We calculate the mean nearest-neighbour distance and band gap of 16 crystals that contain nitrogen with vdW-DF in SIESTA, and the following table reports the results.

| crystal | structure | mean nearest-neighbour distance (Å) | band gap (eV) |
|---|---|---|---|
| YSc3AlN5 | Cm | 2.20 | 0.5 |
| NbWCN | R3m | 2.18 | 0.0 |
| TiTa2CN2 | Cm | 2.11 | 0.0 |
| Hf2N2O | Cmc2_1 | 2.00 | 3.3 |
| Ta2Nb4C3N3 | P3m1 | 2.23 | 0.0 |
| B2PN | P-6m2 | 1.71 | 0.7 |
| BN | P-6m2 | 1.46 | 4.4 |
| Ti2CN4 | P-3m1 | 1.67 | 0.9 |
| TiNbCN | R3m | 2.19 | 0.0 |
| ScN | rock salt | 2.28 | 0.1 |
| NbMoCN | R3m | 2.17 | 0.0 |
| AlN | P-6m2 | 1.83 | 2.0 |
| Al2PN | P3m1 | 2.06 | 0.0 |
| Zr2CN4 | P-3m1 | 1.76 | 2.0 |
| AlBN2 | Amm2 | 1.57 | 3.0 |
| ZrTa2CN2 | Cm | 2.13 | 0.0 |

For the mean nearest-neighbour distance, ScN marks the upper end of the table at 2.28 Å, and BN marks the lower end at 1.46 Å. The table shows a general tendency for the mean nearest-neighbour distance to drop as the band gap grows. Compare YSc3AlN5 with TiTa2CN2. The band gap of YSc3AlN5 is larger (0.5 eV against 0.0 eV), while its mean nearest-neighbour distance is larger (2.20 Å against 2.11 Å).